**Band gaps computed for crystals that contain gallium**

The table below lists the band gaps of 14 crystals that contain gallium, calculated with PBE0@PBE in GPAW. All structures had been relaxed with PBEsol before these calculations were made. The mean atomic mass column is derived from the formula of each crystal, not calculated.

| crystal | structure | band gap (eV) | mean atomic mass (u) |
|---|---|---|---|
| Al3GaB2N6 | P31m | 5.967 | 21 |
| Ga2PbO4 | Ama2 | 5.489 | 59 |
| AlGaB2N4 | P-42m | 5.306 | 22 |
| MgAlGa3CdO8 | R3m | 4.900 | 36 |
| Al3Ga5N8 | Cm | 4.643 | 34 |
| Y2GaN3 | Cm | 3.474 | 48 |
| Y2GaN3 | R3 | 3.370 | 48 |
| Al2Ga2AsP3 | Amm2 | 2.639 | 45 |
| Al2GaIn3N6 | Cm | 2.349 | 46 |
| Ga3AlAs4 | P-43m | 2.207 | 67 |
| Al3GaSb2As2 | P-4m2 | 2.147 | 68 |
| GaP | R-3m | 2.066 | 50 |
| AlGaIn2S6 | P-6m2 | 2.006 | 52 |
| GaIn2AsP2 | I-4m2 | 1.735 | 73 |

Reading down the band gap column, the largest value is that of Al3GaB2N6, 5.967 eV, and the smallest value is that of GaIn2AsP2, 1.735 eV. The mean atomic mass and the band gap tend to run in opposite directions: where the mean atomic mass is higher, the band gap is usually smaller. Compare Ga2PbO4 and Al2Ga2AsP3: the mean atomic mass is 59 u for Ga2PbO4 and 45 u for Al2Ga2AsP3, so Ga2PbO4 has the higher mean atomic mass. Its band gap, however, is larger: 5.489 eV against 2.639 eV.